The table lists the volume per atom, bulk modulus and heat capacity at 300 K of 17 crystals that contain platinum, calculated with r2SCAN in VASP 6.6.1.

| crystal | volume per atom (Å³) | bulk modulus (GPa) | isobaric heat capacity at 300 K (J/(K·mol of atoms)) |
|---|---|---|---|
| TaPt (Pmma) | 16.235 | 265 | 25.1 |
| NbPt (Pmma) | 16.215 | 248 | 24.8 |
| TaPt (P4/mmm) | 16.169 | 268 | 24.8 |
| PtW (Pmma) | 15.307 | 322 | 24.6 |
| VPt (Pmma) | 14.052 | 261 | 24.6 |
| PdPtSi (half-Heusler) | 15.381 | 203 | 23.5 |
| TaPtSi (Pnma) | 15.111 | 240 | 23.4 |
| NbPtSi (Pnma) | 15.193 | 231 | 23.2 |
| HfPtSi (Pnma) | 15.959 | 209 | 23.0 |
| PtSnS4 (P2/m) | 20.249 | 93 | 22.9 |
| PtRhSi (half-Heusler) | 14.825 | 233 | 22.9 |
| PtIrSi (half-Heusler) | 14.977 | 260 | 22.9 |
| PtSi2 (fluorite) | 15.962 | 169 | 22.6 |
| Co3PtSi4 (R3) | 11.482 | 237 | 22.5 |
| NiPt3Si8 (Pm-3m) | 15.261 | 160 | 22.5 |
| CoPtSi (half-Heusler) | 13.617 | 221 | 22.5 |
| PtSnO4 (P2/m) | 11.559 | 209 | 18.1 |

In the table, PtSnO4 has the lowest heat capacity at 300 K, 18.1 J/(K·mol of atoms), and TaPt (Pmma) the highest, 25.1 J/(K·mol of atoms). The heat capacity at 300 K follows the bulk modulus in most cases: a higher bulk modulus, a higher heat capacity at 300 K. Co3PtSi4 and PdPtSi do not follow this: Co3PtSi4 has the higher bulk modulus (237 GPa against 203 GPa), but its heat capacity at 300 K is lower (22.5 J/(K·mol of atoms) against 23.5 J/(K·mol of atoms)). The 3 crystals that contain tantalum have a mean heat capacity at 300 K of 24.4 J/(K·mol of atoms). For the others, the mean is 22.9 J/(K·mol of atoms).